# Table of Fermi velocity and density of states near the Fermi level for crystals that contain lithium

This table holds Fermi velocity and density of states near the Fermi level for 9 crystals that contain lithium. The values come from PBE calculations in Quantum ESPRESSO. Structure relaxation was done separately, with PBEsol. The column for mean atomic mass is derived from the formula alone.

```
crystal,mean Fermi velocity (×10⁵ m/s),mean atomic mass (u),DOS within 0.2 eV of the Fermi level (states/eV per atom)
Li2CdAg (F-43m),9.3,58.5,0.36
LiPd (WC type),7.5,56.7,0.32
LiO (P4_2/mmc),4.3,11.5,0.38
LiZn (R-3m),9.8,36.2,0.33
Li2GaPt (F-43m),8.6,69.7,0.34
Li2InNi (F-43m),6.9,46.8,0.46
LiZr2Hf (Pmm2),2.5,92.0,1.22
LiTiS2 (P-3m1),3.8,29.7,0.49
LiCoTe2 (R-3m),2.7,80.3,0.49
```

- LiZn has the highest Fermi velocity in the table (9.8 ×10⁵ m/s), and LiZr2Hf has the lowest (2.5 ×10⁵ m/s).
- Where the Fermi velocity is higher, the density of states near the Fermi level is mostly lower.
- Li2CdAg runs against this: its Fermi velocity is higher than that of LiPd (9.3 ×10⁵ m/s against 7.5 ×10⁵ m/s), but its density of states near the Fermi level is higher (0.36 states/eV per atom against 0.32 states/eV per atom).